Calculated substitution energy and maximum gap near the Fermi level of point defects in crystals that contain aluminium

Listed below are the substitution energy and maximum gap near the Fermi level of 9 point defects in crystals that contain aluminium, as calculated with PBE in GPAW 26.7.0.

| crystal | crystal structure | defect | substitution energy (eV) | max. gap near the Fermi level (eV) |
|---|---|---|---|---|
| AlP | Imm2 | Ge-doped, +0.8% biaxial strain in the (110) plane, cell of 32 atoms | 2.5 | 1.226 |
| ZnAl2Se4 | I-4 | Cd-doped, cell of 35 atoms | 2.0 | 2.016 |
| Al4P3N | P-43m | C-doped, cell of 32 atoms | 2.0 | 0.451 |
| AlInAsP | Pm | Sn-doped, cell of 24 atoms | 1.9 | 0.242 |
| Al2AsP | P3m1 | Te-doped, +1.2% biaxial strain in the (0001) plane, cell of 36 atoms | 1.5 | 1.694 |
| Al2SbAs | P-4m2 | Ge-doped, cell of 32 atoms | 1.4 | 0.673 |
| RbLaAl2As2 | Pm | Sn-doped, cell of 24 atoms | 1.2 | 0.253 |
| YAlO3 | Imma | Sc-doped, cell of 40 atoms | 0.8 | 4.056 |
| Al3AsP2 | Cm | Se-doped, cell of 24 atoms | 0.3 | 1.316 |

Of all entries, Sc-doped YAlO3 has the largest maximum gap near the Fermi level (4.056 eV) and Sn-doped AlInAsP the smallest (0.242 eV). As far as this table goes, maximum gap near the Fermi level does not follow substitution energy in any clear way. Each defect is neutral, with its energy given for atoms exchanged with the pure elements.